### Crystals of space group Pm: density, mean nearest-neighbour distance and formation energy

For 14 crystals of space group Pm, we collect here the density, mean nearest-neighbour distance and formation energy as obtained from PET-OMat-S+D3(BJ) calculations carried out in UPET. The column for mean atomic mass is derived from the chemical formula rather than from the calculations.

```
crystal      density (g/cm³)  mean nearest-neighbour distance (Å)  mean atomic mass (u)  formation energy (eV/atom)
Zr2I3Br3               4.965                                 2.77                   100                      −1.479
Hf2TeSeS2              7.150                                 2.61                   105                      −1.381
Mg4Zn4TeSe7            4.314                                 2.51                    65                      −0.863
Al8Se5S3               3.128                                 2.38                    44                      −0.744
Mg4Zn4Te7Se            4.634                                 2.64                    83                      −0.599
ScAl2GaP4              2.837                                 2.38                    37                      −0.577
Sb4Se3SI4              5.774                                 2.79                   105                      −0.494
AlInAsP                4.270                                 2.44                    62                      −0.317
Cd3Hg3Te4S2            6.609                                 2.69                   126                      −0.255
Bi3SbTe6               7.536                                 3.06                   151                      −0.200
AlGaSbAs               4.706                                 2.51                    73                      −0.177
As3PSe6                5.345                                 2.48                    73                      −0.090
Sb2As2Te5Se            6.490                                 2.83                   111                      −0.069
GeSn5N8                5.902                                 1.99                    56                       0.122
```

Crystals with a larger mean nearest-neighbour distance tend to have a higher mean atomic mass as well. Among the departures from this tendency is Sb4Se3SI4. Its mean nearest-neighbour distance of 2.79 Å exceeds the 2.69 Å of Cd3Hg3Te4S2, whereas its mean atomic mass (105 u) is lower than the 126 u found for Cd3Hg3Te4S2. The largest mean nearest-neighbour distance in the table belongs to Bi3SbTe6 (3.06 Å), and the smallest to GeSn5N8 (1.99 Å).